**Crystals that contain platinum and their shear modulus, density and Poisson's ratio**

The calculations cover 10 crystals that contain platinum. They were run with PBEsol in Quantum ESPRESSO 7.5. The table collects the resulting shear modulus, density and Poisson's ratio. The mean atomic mass is not a calculated result. It follows directly from the formula.

| crystal | structure | shear modulus (GPa) | density (g/cm³) | mean atomic mass (u) | Poisson's ratio |
|---|---|---|---|---|---|
| PdPtS2 | I4_122 | 26 | 8.3 | 91.41 | 0.41 |
| NbGaPt | half-Heusler | 72 | 11.0 | 119.24 | 0.33 |
| TiPt3 | Cu3Au type | 126 | 17.8 | 158.28 | 0.30 |
| LiAl2Pt | Heusler | 68 | 7.7 | 64.00 | 0.28 |
| Ti2PtW | P4/mmm | 87 | 13.0 | 118.66 | 0.32 |
| Cu6AuPt | Fm-3m | 71 | 12.9 | 96.67 | 0.33 |
| Y3ScPt4Sb4 | P-43m | 55 | 9.7 | 131.59 | 0.29 |
| Na2PtH4 | I4/mmm | 13 | 4.5 | 35.01 | 0.27 |
| HfPtSi | Pnma | 111 | 14.0 | 133.89 | 0.27 |
| Rb2PtH6 | Fm-3m | 8 | 4.1 | 41.34 | 0.29 |

The shear modulus is highest for TiPt3 (126 GPa). It is lowest for Rb2PtH6 (8 GPa). The shear modulus and the density tend to go together. A higher shear modulus mostly comes with a higher density. NbGaPt and Cu6AuPt do not fit the tendency. NbGaPt has a higher shear modulus (72 GPa, against 71 GPa for Cu6AuPt). Its density is lower all the same (11.0 g/cm³, against 12.9 g/cm³).